Using VASP at the PBE level, we obtain the change in volume per atom, density of states near the Fermi level and distance to the site's neighbours of 10 point defects in crystals that contain boron, listed in the table.

| crystal | crystal structure | defect | change in volume (%) | DOS within 0.4 eV of the Fermi level (states/eV per atom) | mean distance to neighbours (Å) |
|---|---|---|---|---|---|
| B2AsN | C2/m | 25% C | -1.1 | 0.161 | 1.558 |
| Nb3B2 | P4/mbm | W-doped, cell of 30 atoms | -0.6 | 0.304 | 2.446 |
| MoB2 | P6_3/mmc | 3.12% C | -0.3 | 0.315 | 1.692 |
| LuNi2B2C | I4/mmm | 25% Fe | -0.2 | 0.281 | 2.005 |
| FeB4 | Pnnm | Mn-doped, cell of 40 atoms | 0.2 | 0.322 | 2.139 |
| Mo3B | Cmcm | O-doped, cell of 24 atoms | 0.9 | 0.674 | 2.503 |
| TaB2 | P6/mmm | 6.25% P, +0.75% biaxial strain in the (0001) plane | 2.6 | 0.365 | 1.913 |
| Sc2Nb2BC | Cm | P-doped, cell of 24 atoms | 3.1 | 0.617 | 2.464 |
| WB | I4_1/amd | 12.5% P | 4.1 | 0.374 | 2.113 |
| WB2 | P6_3/mmc | 4.17% Cl | 16.2 | 0.319 | 2.525 |

Crystals with a higher density of states near the Fermi level mostly have a larger change in volume per atom as well. O-doped Mo3B departs from this tendency. Its density of states near the Fermi level is higher than that of WB2 with 4.17% Cl (0.674 states/eV per atom against 0.319 states/eV per atom), but its change in volume per atom is smaller (0.9 % against 16.2 %).

Among the crystals, WB2 with 4.17% Cl reaches the largest change in volume per atom with 16.2 %, while B2AsN with 25% C shows the smallest change in volume per atom with -1.1 %. Mn-doped FeB4 and WB2 with 4.17% Cl have nearly the same density of states near the Fermi level (0.322 states/eV per atom and 0.319 states/eV per atom), but clearly different values of the change in volume per atom (0.2 % and 16.2 %).